### Computed density and volume per atom of crystals of four elements

Using PBEsol within VASP, we calculated the density and volume per atom of 11 crystals of four elements. The results are collected in the table.

<table>
<tr><th>crystal</th><th>structure</th><th>density (g/cm³)</th><th>volume per atom (Å³)</th></tr>
<tr><td>Li2AlGaO4</td><td>C2/m</td><td>4.282</td><td>8.5</td></tr>
<tr><td>Al3GaInP5</td><td>Imm2</td><td>3.277</td><td>21.3</td></tr>
<tr><td>Fe7CoNi5Pt</td><td>P4mm</td><td>9.918</td><td>11.2</td></tr>
<tr><td>Li2CdSnS4</td><td>Pmn2_1</td><td>3.464</td><td>22.4</td></tr>
<tr><td>In2AgAuSn</td><td>Amm2</td><td>10.038</td><td>21.6</td></tr>
<tr><td>LiV2InO6</td><td>P4/mmm</td><td>5.071</td><td>10.5</td></tr>
<tr><td>Ga5AsP2N2</td><td>I-4m2</td><td>5.117</td><td>16.7</td></tr>
<tr><td>SrCaCo8Sn4</td><td>I422</td><td>7.670</td><td>16.6</td></tr>
<tr><td>TiNi2IrSi8</td><td>Cmmm</td><td>5.670</td><td>14.2</td></tr>
<tr><td>TaNbAs2O8</td><td>Pm</td><td>6.017</td><td>12.7</td></tr>
<tr><td>CdCuSn2O6</td><td>R3</td><td>6.995</td><td>12.1</td></tr>
</table>

Of all entries, Li2CdSnS4 shows the largest volume per atom, 22.4 Å³, whereas the volume per atom of Li2AlGaO4, 8.5 Å³, is the smallest. A comparison of the volume per atom with the density yields no discernible pattern across this set. The relation used here is that density is the mean atomic mass over the volume per atom, with masses in u and volumes in Å³. The resulting value is multiplied by 1.6605 to express it in g/cm³. The 4 crystals that contain oxygen have a mean volume per atom of 10.9 Å³, compared with 17.7 Å³ for the remaining entries.